Results: formation energy and volume per atom for crystals of four elements

This table holds the formation energy and volume per atom of 11 crystals of four elements, calculated with PET-MAD-S 1.6 in UPET.

```
crystal      structure  formation energy (eV/atom)  volume per atom (Å³)
Hg6TeSe3S2          Pm                       -0.23                29.412
Ga2In2SbAs3       Pmm2                       -0.33                27.056
Ga5Sb2As2P         R3m                       -0.33                24.654
La2Pd3IrSn4       P4mm                       -0.83                22.521
MgZn2As2P4       P-42m                        0.02                20.602
Ga4B2Sb3P3          P1                       -0.09                20.335
ZrHf2VSi4         Pmm2                       -0.43                16.706
Ca2Mg4AsN3          Cm                       -0.89                15.569
Y2ScInN4            Cm                       -1.52                13.384
Sc3GaIn2N6        P2/m                       -1.08                11.416
ScAl2InN4         Imma                       -1.18                10.044
```

Sorting by volume per atom roughly sorts by formation energy too, since larger volumes per atom tend to come with higher formation energies. One pair that does not fit is Ga2In2SbAs3 (volume per atom 27.056 Å³, formation energy -0.33 eV/atom) and MgZn2As2P4 (volume per atom 20.602 Å³, formation energy 0.02 eV/atom). The volume per atom of Ga2In2SbAs3 is larger, and still its formation energy is lower. I see the same break in the pattern for Ga5Sb2As2P compared with Ga4B2Sb3P3. Ga5Sb2As2P has a larger volume per atom, 24.654 Å³ to 20.335 Å³, while its formation energy (-0.33 eV/atom) is lower than that of Ga4B2Sb3P3 (-0.09 eV/atom). Among the entries, 3 crystals contain scandium. Their mean formation energy is -1.26 eV/atom, while the others average -0.39 eV/atom. Of all entries, MgZn2As2P4 comes out with the highest formation energy (0.02 eV/atom). The lowest formation energy is that of Y2ScInN4, at -1.52 eV/atom.